Calculated net spin moment per atom, density of states near the Fermi level and surface energy of films that contain zinc

This table covers 9 films that contain zinc. For each, it gives the net spin moment per atom, density of states near the Fermi level and surface energy. We calculated them with PBE in Quantum ESPRESSO.

| crystal | crystal structure | film | net moment per atom (μB) | DOS within 0.2 eV of the Fermi level (states/eV per atom) | surface energy (J/m²) |
|---|---|---|---|---|---|
| Mn2ZnAl(110) | P4/mmm | 5.8 Å | 1.55 | 0.7 | 1.706 |
| Mn3Zn2Al(110) | P4/mmm | 3.9 Å | 1.85 | 0.9 | 1.613 |
| Mn2ZnNi(110) | P4/mmm | 8.3 Å | 2.02 | 0.6 | 1.503 |
| MnZn(110) | CsCl type | 17.0 Å | 1.58 | 0.7 | 1.497 |
| MnZn2Cu(110) | P4/mmm | 7.7 Å | 0.82 | 0.6 | 1.358 |
| ZnCo(10-10) | P6/mmm | 11.3 Å | 0.68 | 0.8 | 1.292 |
| Zn2CoAu(110) | P4/mmm | 6.6 Å | 0.26 | 1.0 | 1.089 |
| MnZn3(111) | Cu3Au type | 4.4 Å | 0.81 | 0.6 | 0.942 |
| MnZnTe2(10-10) | P-3m1 | 3.6 Å | 1.16 | 0.4 | 0.327 |

The net spin moment per atom and the surface energy tend to rise together. A larger net spin moment per atom usually goes with a higher surface energy. MnZnTe2(10-10) and ZnCo(10-10) go against this trend. MnZnTe2(10-10) has the larger net spin moment per atom of the two, 1.16 μB against 0.68 μB. Yet its surface energy is lower: 0.327 J/m² against 1.292 J/m². The net spin moment per atom ranges from 0.26 μB for Zn2CoAu(110) to 2.02 μB for Mn2ZnNi(110).